Calculated density of states near the Fermi level and defect formation energy of point defects in crystals that contain molybdenum

The table lists the density of states near the Fermi level and defect formation energy of 10 point defects in crystals that contain molybdenum, as calculated with PBE+D3(BJ) in GPAW.

```
crystal,crystal structure,defect,DOS within 0.4 eV of the Fermi level (states/eV per atom),defect formation energy (eV)
NbMoS4,P-3m1,"Mo vacancy, cell of 35 atoms",0.4,6.327
NbMoSe4,P-6m2,"O interstitial, cell of 25 atoms",0.3,-0.651
ZrMoS4,Pmma,"Zr vacancy, cell of 23 atoms",0.6,6.689
Ta2Mo2SeS7,P3m1,"Mo vacancy (site 2 of 2), cell of 35 atoms",0.4,6.219
TaMoSe4,P-6m2,"Se-on-Mo antisite, cell of 24 atoms",0.5,4.481
TiMoSe3S,P3m1,"Ti vacancy (next to 6 Se), cell of 35 atoms",0.3,4.830
ReWMo2S8,Pmm2,"H interstitial, cell of 25 atoms",0.3,1.473
VW2MoS8,Pmm2,"S-on-W antisite (site 1 of 2), cell of 24 atoms",0.4,5.688
TaW2MoSe8,Pmm2,"Se-on-W antisite (site 1 of 2), cell of 24 atoms",0.3,3.651
TiMoSe2S2,P3m1,"Mo vacancy (next to 3 S and 3 Se), cell of 35 atoms",0.5,5.700
```

The defect formation energy is highest for the Zr vacancy in ZrMoS4 and lowest for the O interstitial in NbMoSe4, with values of 6.689 eV and -0.651 eV respectively. Crystals with a higher defect formation energy mostly have a higher density of states near the Fermi level as well. Not all crystals follow this pattern. For the Mo vacancy in NbMoS4, the defect formation energy is 6.327 eV and thus higher than the 4.481 eV of the Se-on-Mo antisite in TaMoSe4, while the density of states near the Fermi level of the Mo vacancy in NbMoS4 (0.4 states/eV per atom) is lower than that of the Se-on-Mo antisite in TaMoSe4 (0.5 states/eV per atom). A mean defect formation energy of 5.275 eV is found for the 7 crystals that contain sulfur. For the others, the mean is 2.494 eV. All defects are taken as neutral. Their energies refer to atoms exchanged with the pure elements.